The elastic constant C13 and c-axis lattice thermal conductivity at 300 K of crystals that contain selenium from calculation

Below are the elastic constant C13 and c-axis lattice thermal conductivity at 300 K of 6 crystals that contain selenium, obtained from PBEsol calculations in GPAW 26.7.0.

| crystal | structure | C13 (GPa) | c-axis lattice thermal conductivity at 300 K (W/(m K)) |
|---|---|---|---|
| BeCdSeS | P3m1 | 43.0 | 10.1 |
| CsLaSe2 | R-3m | 22.4 | 1.4 |
| KLiSe | P4/nmm | 18.1 | 2.2 |
| HgAl2Se4 | I-4 | 30.7 | 2.3 |
| MgGa2Se4 | I-42m | 25.4 | 4.4 |
| MgAl2Se4 | I-42m | 24.8 | 4.9 |

At the top of the elastic constant C13 scale stands BeCdSeS with 43.0 GPa, at the bottom KLiSe with 18.1 GPa. Ordered by c-axis lattice thermal conductivity at 300 K, the crystals fall roughly into the same order of elastic constant C13. Compared with HgAl2Se4, MgAl2Se4 has a higher c-axis lattice thermal conductivity at 300 K (4.9 W/(m K) against 2.3 W/(m K)) but a lower elastic constant C13 (24.8 GPa against 30.7 GPa), contrary to the trend.